### Poisson's ratio, longitudinal speed of sound, bulk modulus and elastic constant C44 of crystals of the CsCl type

Listed below are 13 crystals of the CsCl type with their Poisson's ratio, longitudinal speed of sound, bulk modulus and elastic constant C44, all calculated in GPAW 26.7.0 with PBEsol.

```
crystal  Poisson's ratio  longitudinal speed of sound (km/s)  bulk modulus (GPa)  C44 (GPa)
AlRu               0.279                               6.797              219.08      135.9
MnCo               0.282                               6.699              225.97      148.0
GaRu               0.306                               5.894              230.32      124.0
FeRu               0.317                               6.103              250.16      173.7
LuAu               0.324                               3.360              107.97       49.1
AlIr               0.326                               5.276              247.53      138.8
LiPb               0.326                               2.613               36.78       17.8
CaPd               0.349                               3.970               62.95       30.6
LaCu               0.360                               3.420               59.97       22.8
LaHg               0.367                               2.840               57.51       26.9
LaAg               0.388                               3.157               58.28       24.0
LaAu               0.388                               3.041               75.74       21.6
NiGe               0.449                               4.553              156.46       16.1
```

At 0.449, the Poisson's ratio of NiGe is the highest in the table. That of AlRu, at 0.279, is the lowest. Crystals with a higher Poisson's ratio tend to have a lower elastic constant C44, though not in every case. Compared with LiPb, LaHg has the higher Poisson's ratio (0.367 against 0.326) and still the higher elastic constant C44 (26.9 GPa against 17.8 GPa). The tendency also fails for FeRu compared with AlRu. Although FeRu has a higher Poisson's ratio, 0.317 against 0.279, its elastic constant C44 is higher: 173.7 GPa against 135.9 GPa. For LuAu and AlIr, the Poisson's ratio is close, at 0.324 and 0.326. The elastic constant C44, at 49.1 GPa and 138.8 GPa, is not. For the 3 crystals that contain ruthenium, the mean Poisson's ratio comes to 0.301. For the others it comes to 0.356.